Listed below are 12 point defects in crystals that contain germanium together with their distance to the site's neighbours and change in volume per atom. These quantities were computed at the PBE level, and VASP was used for all calculations.

<table>
<tr><th>crystal</th><th>crystal structure</th><th>defect</th><th>mean distance to neighbours (Å)</th><th>change in volume (%)</th></tr>
<tr><td>Si3Ge4Sn</td><td>Amm2</td><td>Bi-doped, cell of 32 atoms</td><td>2.7535</td><td>2.96</td></tr>
<tr><td>Si5Ge3C2</td><td>R3m</td><td>Ga-doped, cell of 30 atoms</td><td>2.3618</td><td>0.26</td></tr>
<tr><td>Ge</td><td>P6_3/mmc</td><td>Sb-doped, cell of 32 atoms</td><td>2.6867</td><td>2.17</td></tr>
<tr><td>SiGe7</td><td>P3m1</td><td>As-doped, cell of 32 atoms</td><td>2.5624</td><td>1.26</td></tr>
<tr><td>Si2GeSn</td><td>Pm</td><td>25% Pb, +1.5% biaxial strain in the (010) plane</td><td>2.6656</td><td>0.45</td></tr>
<tr><td>Ni2Pt2Si3Ge</td><td>P4mm</td><td>Sb-doped, −2% biaxial strain in the (001) plane, cell of 32 atoms</td><td>2.7496</td><td>1.80</td></tr>
<tr><td>SiGeN2O</td><td>P2_1</td><td>In-doped, cell of 30 atoms</td><td>2.0827</td><td>3.54</td></tr>
<tr><td>Si3GeO8</td><td>Pmmm</td><td>12.5% Cl</td><td>2.4391</td><td>38.79</td></tr>
<tr><td>Ti2GeC</td><td>P6_3/mmc</td><td>Mo-doped, cell of 32 atoms</td><td>2.1334</td><td>-0.41</td></tr>
<tr><td>SiGeO4</td><td>Cmmm</td><td>B-doped, cell of 24 atoms</td><td>1.9996</td><td>2.14</td></tr>
<tr><td>SiGe4</td><td>I-4m2</td><td>12.5% Al</td><td>2.5157</td><td>1.01</td></tr>
<tr><td>Ge2Sn</td><td>P-3m1</td><td>P-doped, cell of 24 atoms</td><td>2.5283</td><td>-0.04</td></tr>
</table>

The smallest change in volume per atom is obtained for Mo-doped Ti2GeC, with -0.41 %, and the largest for Si3GeO8 with 12.5% Cl, with 38.79 %. No consistent trend linking the distance to the site's neighbours to the change in volume per atom can be identified from the values listed. A similar change in volume per atom does not imply a similar distance to the site's neighbours, as shown by Sb-doped Ge (2.17 %, 2.6867 Å) and B-doped SiGeO4 (2.14 %, 1.9996 Å).